Results for films that contain aluminium: minimum direct gap and ionisation energy

The table lists the minimum direct gap and ionisation energy of 15 films that contain aluminium, all calculated with PBE in CP2K. Structures used here come from earlier relaxations with r2SCAN.

| crystal | crystal structure | film | minimum direct gap (eV) | ionisation energy (eV) |
|---|---|---|---|---|
| Al2Si2O7(001) | C2/c | 13.2 Å | 4.7 | 6.5 |
| Al2O3(100) | C2/m | 5.8 Å | 4.5 | 7.1 |
| Li3Al2GaO6(010) | C2/m | 8.5 Å | 3.4 | 6.1 |
| NbAlO4(010) | Pbcn | 11.3 Å | 2.8 | 6.8 |
| AlP(10-10) | wurtzite | 16.7 Å | 2.1 | 5.9 |
| Al3AsPN(11-20) | P3m1 | 3.7 Å | 1.7 | 5.7 |
| AlIn2As3(100) | I-4m2 | 4.2 Å | 1.6 | 5.2 |
| GaAlAs2(010) | Cm | 10.0 Å | 1.6 | 5.3 |
| ScAlIn2N4(010) | Cm | 6.8 Å | 1.4 | 4.9 |
| AlGaIn3Sb5(11-20) | R3m | 4.5 Å | 1.4 | 4.8 |
| Al7As5P2(110) | – | 14 Å, P at the surface | 1.4 | 5.4 |
| AlGa2Sb3(11-20) | P3m1 | 4.4 Å | 1.4 | 5.0 |
| Al3SbAs2(11-20) | P3m1 | 10.3 Å | 0.9 | 4.9 |
| Al3Ga3Sb2As4(010) | Cm | 12.5 Å | 0.8 | 4.7 |
| Al2BAsP2(100) | Imm2 | 5.5 Å | 0.4 | 5.3 |

At the top of the minimum direct gap range stands Al2Si2O7(001) with 4.7 eV. At the bottom stands Al2BAsP2(100) with 0.4 eV. In most pairs of crystals, the one with the larger minimum direct gap also has the higher ionisation energy. An exception appears between AlGaIn3Sb5(11-20) (minimum direct gap 1.4 eV, ionisation energy 4.8 eV) and Al2BAsP2(100) (minimum direct gap 0.4 eV, ionisation energy 5.3 eV). The minimum direct gap is larger for AlGaIn3Sb5(11-20), but its ionisation energy is lower. Crystals that contain oxygen (4 in the table) reach a mean minimum direct gap of 3.9 eV, compared with 1.3 eV for the rest.